For 8 point defects in crystals that contain titanium, the maximum atomic spin moment and gap between filled and empty levels were calculated with LDA+U using SIESTA 5.4.2, and the results are collected in the following table. The crystal structures were not relaxed with the method used for the properties but, in a preceding step, with PBEsol.

<table>
<tr><th>crystal</th><th>crystal structure</th><th>defect</th><th>max. spin moment of an atom (μB)</th><th>gap between filled and empty levels (eV)</th></tr>
<tr><td>TiMnO3</td><td>R3c</td><td>Mg-doped, cell of 40 atoms</td><td>4.49</td><td>1.75</td></tr>
<tr><td>Ti4Bi2O11</td><td>C2/m</td><td>V-doped, cell of 34 atoms</td><td>0.95</td><td>1.60</td></tr>
<tr><td>ZrTi3O8</td><td>P2</td><td>N-doped, cell of 24 atoms</td><td>0.63</td><td>0.53</td></tr>
<tr><td>SrTiO3</td><td>I4/mcm</td><td>16.7% Br</td><td>0.48</td><td>0.00</td></tr>
<tr><td>TiO2</td><td>C2</td><td>F-doped, cell of 24 atoms</td><td>0.46</td><td>0.05</td></tr>
<tr><td>Hf2TiO6</td><td>C222</td><td>25% Ag</td><td>0.24</td><td>0.00</td></tr>
<tr><td>Li2TiSiO5</td><td>P4/nmm</td><td>Bi-doped, cell of 36 atoms</td><td>0.20</td><td>0.00</td></tr>
<tr><td>BaSrTiO4</td><td>I4mm</td><td>Ba vacancy, cell of 34 atoms</td><td>0.18</td><td>0.00</td></tr>
</table>

On the whole, the maximum atomic spin moment follows the gap between filled and empty levels, with crystals of larger gap between filled and empty levels mostly showing a larger maximum atomic spin moment. Comparing F-doped TiO2 with SrTiO3 with 16.7% Br shows a departure from the tendency: F-doped TiO2 has the larger gap between filled and empty levels (0.05 eV versus 0.00 eV) but the smaller maximum atomic spin moment (0.46 μB versus 0.48 μB).